We calculated the minimum direct gap, electron affinity and ionisation energy of 12 films with (110) faces with PBE+D3, running VASP, and the values are set out in the table below. Relaxation of the crystal structures had been carried out earlier, with PBE.

```
crystal       crystal structure              film  minimum direct gap (eV)  electron affinity (eV)  ionisation energy (eV)
NaS2(110)                 I-42d             3.4 Å                      2.3                   2.908                     5.2
CdO(110)            zinc blende            10.9 Å                      0.5                   5.197                     5.7
CuInS2(110)               I-42d             7.9 Å                      0.7                   4.415                     5.1
SiCO4(110)               C222_1             4.5 Å                      6.4                   2.223                     8.6
RbKCl2(110)              P4/mmm            19.7 Å                      4.8                   1.292                     6.1
SiO2(110)                C222_1            13.1 Å                      1.6                   4.928                     6.5
InCuSe2(110)              I-42d             8.3 Å                      0.6                   4.410                     5.0
CuBr(110)           zinc blende            12.1 Å                      1.5                   4.044                     5.2
MgZnO2(110)              P4/mmm             8.6 Å                      2.5                   3.417                     4.6
InSb(110)           zinc blende             7.0 Å                      0.8                   4.275                     4.6
GaCuSe2(110)              I-42d             8.0 Å                      1.0                   4.157                     5.1
SiC(110)            zinc blende  13.9 Å, H-capped                      1.8                   3.378                     5.1
```

The minimum direct gap and the electron affinity largely ran against each other: a larger minimum direct gap usually came with a smaller electron affinity. One exception was SiO2(110): its minimum direct gap was larger than that of InSb(110) (1.6 eV against 0.8 eV), yet its electron affinity, 4.928 eV, was larger than the 4.275 eV of InSb(110). Crystals that contain indium, of which there were 3, had a mean minimum direct gap of 0.7 eV, compared with 2.5 eV for all others. The minimum direct gap ranged from 0.5 eV for CdO(110) to 6.4 eV for SiCO4(110).